**Table: effective electron mass, band gap and minimum optical phonon frequency, crystals of four elements**

Below are 16 crystals of four elements with their effective electron mass, band gap and minimum optical phonon frequency. All values were calculated in VASP at the PBEsol level.

| crystal | electron mass (mₑ) | band gap (eV) | min. optical phonon at Γ (cm⁻¹) |
|---|---|---|---|
| ZnSnSeS (P3m1) | 0.13 | 0.66 | 34.4 |
| NbZn2BiN4 (Pm) | 0.61 | 0.81 | 72.1 |
| BaCdPF (P4/nmm) | 0.27 | 1.05 | 58.9 |
| Si4GePbN8 (F-43m) | 0.20 | 1.89 | 167.0 |
| CaMgZnO3 (P3m1) | 0.29 | 1.79 | 58.1 |
| K2TaBiO6 (Fm-3m) | 0.26 | 0.59 | 76.9 |
| MgHfAl2O6 (P4/mmm) | 0.35 | 2.13 | −219.9 |
| Rb2MgZnF6 (P4/mmm) | 0.52 | 4.43 | 91.4 |
| ZrGePb2O6 (Amm2) | 0.59 | 2.39 | 48.0 |
| Ca2HgC3N6 (C2/m) | 1.32 | 1.60 | −69.3 |
| Rb2Cu2TeSe (P4mm) | 0.10 | 0.33 | −46.6 |
| KTeCN (Pbcm) | 0.79 | 2.64 | 33.8 |
| Ti2NiPtGe2 (R3m) | 2.35 | 0.81 | 109.3 |
| Sr2InPO6 (Fm-3m) | 0.26 | 1.40 | −100.4 |
| CsLiNiF6 (F-43m) | 3.28 | 1.59 | −197.3 |
| CsNaMgSe2 (P-4m2) | 0.23 | 1.37 | −48.8 |

In this table the band gap and the minimum optical phonon frequency show no clear relation. Averaged over the 3 crystals that contain germanium, the minimum optical phonon frequency is 108.1 cm⁻¹. The remaining crystals average −19.7 cm⁻¹. Si4GePbN8 has the highest minimum optical phonon frequency, at 167.0 cm⁻¹. MgHfAl2O6 has the lowest, at −219.9 cm⁻¹. Expect the PBEsol band gaps to be on the small side compared with measured ones. Negative values in the phonon table stand for imaginary frequencies. These show that the structure is not stable in this form.